For 7 crystals that contain copper, the c-axis product of resistivity and mean free path, Fermi velocity and formation energy were calculated with PBE. The calculations were run in VASP, and the results are collected in the table.

| crystal | structure | c-axis product of resistivity and mean free path (×10⁻¹⁶ Ω m²) | mean Fermi velocity (×10⁵ m/s) | formation energy (eV/atom) |
|---|---|---|---|---|
| NbCu | NiAs type | 26.0 | 2.63 | 0.58 |
| Al2NiCu | R3m | 10.2 | 5.17 | −0.12 |
| CuPt | I4_1/amd | 11.0 | 2.83 | −0.10 |
| TiAlNiCu | P4mm | 13.4 | 3.58 | −0.36 |
| V2AlCu | P3m1 | 11.8 | 2.30 | 0.04 |
| Al3Cu | R-3m | 6.8 | 10.20 | −0.06 |
| Al3Cu | P4/mmm | 9.2 | 11.11 | −0.10 |

- The largest c-axis product of resistivity and mean free path in the table is found for NbCu (26.0 ×10⁻¹⁶ Ω m²), the smallest for Al3Cu (R-3m) (6.8 ×10⁻¹⁶ Ω m²).
- Crystals with a larger c-axis product of resistivity and mean free path tend to have a lower Fermi velocity.
- NbCu and V2AlCu go against this. Although the c-axis product of resistivity and mean free path of NbCu (26.0 ×10⁻¹⁶ Ω m²) is larger than that of V2AlCu (11.8 ×10⁻¹⁶ Ω m²), a higher Fermi velocity is obtained for NbCu: 2.63 ×10⁵ m/s against 2.30 ×10⁵ m/s.